This section treats 6 point defects in crystals that contain cadmium. The table gives their defect formation energy and outward shift of the neighbours, each computed with PET-OMat-S+D3(BJ) in UPET 0.3.1.

\begin{tabular}{lrrrr}
\hline
crystal & crystal structure & defect & defect formation energy (eV) & mean outward shift of neighbours (Å) \\
\hline
MgZnCdO3 & P3m1 & Zn vacancy, cell of 23 atoms & 5.593 & 0.21 \\
ZnCd2Te2S & P3m1 & Te-on-Cd antisite (next to 3 S and 1 Te), cell of 24 atoms & 2.527 & 0.11 \\
Cs4CdHgTe2 & R-3m & Te vacancy, −2\% biaxial strain in the (0001) plane, cell of 31 atoms & 3.078 & 0.06 \\
MgZn4Cd3O8 & P3m1 & Mg-on-Zn antisite (site 2 of 2), cell of 32 atoms & -2.532 & -0.01 \\
MgZnCd3Te5 & R3m & Zn-on-Cd antisite (site 1 of 3), cell of 30 atoms & -0.058 & -0.14 \\
Cd3TeSeS & P3m1 & Te vacancy, cell of 23 atoms & 2.000 & -0.38 \\
\hline
\end{tabular}

On the whole, the outward shift of the neighbours grows with the defect formation energy, although the trend admits exceptions. One exception concerns the Te vacancy in Cd3TeSeS and the Mg-on-Zn antisite in MgZn4Cd3O8: the Te vacancy in Cd3TeSeS has the higher defect formation energy, 2.000 eV compared with -2.532 eV, but its outward shift of the neighbours, -0.38 Å, is smaller than the -0.01 Å of the Mg-on-Zn antisite in MgZn4Cd3O8. For the outward shift of the neighbours, the Zn vacancy in MgZnCdO3 marks the upper end of the table at 0.21 Å, and the Te vacancy in Cd3TeSeS marks the lower end at -0.38 Å.

Throughout, the defects are neutral, and the pure elements serve as the reference for the atoms that are exchanged.